Results for crystals of space group Pmmm: maximum zone-centre phonon frequency without LO shift, Young's modulus and transverse speed of sound

Listed below are 11 crystals of space group Pmmm together with their maximum zone-centre phonon frequency without LO shift, Young's modulus and transverse speed of sound, as obtained from calculations with PET-OMat-S in UPET.

```json
[
  {"crystal": "Ti2TaNbAl12", "max. phonon at Γ, no LO shift (cm⁻¹)": 350.7, "Young's modulus (GPa)": 206.5, "transverse speed of sound (km/s)": 4.4},
  {"crystal": "Co3Ni2Ru", "max. phonon at Γ, no LO shift (cm⁻¹)": 247.1, "Young's modulus (GPa)": 243.2, "transverse speed of sound (km/s)": 3.1},
  {"crystal": "HfTi2V2Si3", "max. phonon at Γ, no LO shift (cm⁻¹)": 382.7, "Young's modulus (GPa)": 145.2, "transverse speed of sound (km/s)": 2.9},
  {"crystal": "AlFeNiIr", "max. phonon at Γ, no LO shift (cm⁻¹)": 341.3, "Young's modulus (GPa)": 202.9, "transverse speed of sound (km/s)": 2.7},
  {"crystal": "CoPdPtRu", "max. phonon at Γ, no LO shift (cm⁻¹)": 216.6, "Young's modulus (GPa)": 250.2, "transverse speed of sound (km/s)": 2.7},
  {"crystal": "FeCoCuPd", "max. phonon at Γ, no LO shift (cm⁻¹)": 252.3, "Young's modulus (GPa)": 172.8, "transverse speed of sound (km/s)": 2.6},
  {"crystal": "MnNi2Pt", "max. phonon at Γ, no LO shift (cm⁻¹)": 241.4, "Young's modulus (GPa)": 196.0, "transverse speed of sound (km/s)": 2.5},
  {"crystal": "Mg3CdTe2Se2", "max. phonon at Γ, no LO shift (cm⁻¹)": 261.8, "Young's modulus (GPa)": 78.2, "transverse speed of sound (km/s)": 2.5},
  {"crystal": "InNi3", "max. phonon at Γ, no LO shift (cm⁻¹)": 239.2, "Young's modulus (GPa)": 122.7, "transverse speed of sound (km/s)": 2.2},
  {"crystal": "Nb2CoNi", "max. phonon at Γ, no LO shift (cm⁻¹)": 264.1, "Young's modulus (GPa)": 110.1, "transverse speed of sound (km/s)": 2.1},
  {"crystal": "CuAgAuSn", "max. phonon at Γ, no LO shift (cm⁻¹)": 148.2, "Young's modulus (GPa)": 43.3, "transverse speed of sound (km/s)": 1.2}
]
```

The Young's modulus ranges from 43.3 GPa for CuAgAuSn to 250.2 GPa for CoPdPtRu. In general, the transverse speed of sound is higher where the Young's modulus is higher. The trend does not hold for all pairs. The Young's modulus of CoPdPtRu is higher than that of Ti2TaNbAl12 (250.2 GPa against 206.5 GPa), but its transverse speed of sound is lower (2.7 km/s against 4.4 km/s). With a Young's modulus of 206.5 GPa, Ti2TaNbAl12 is nearly matched by AlFeNiIr (202.9 GPa) in this respect, yet the transverse speed of sound differs markedly, being 4.4 km/s for Ti2TaNbAl12 and 2.7 km/s for AlFeNiIr.

It should be kept in mind that not every crystal considered here is known to be synthesisable. Some exist only as calculated structures.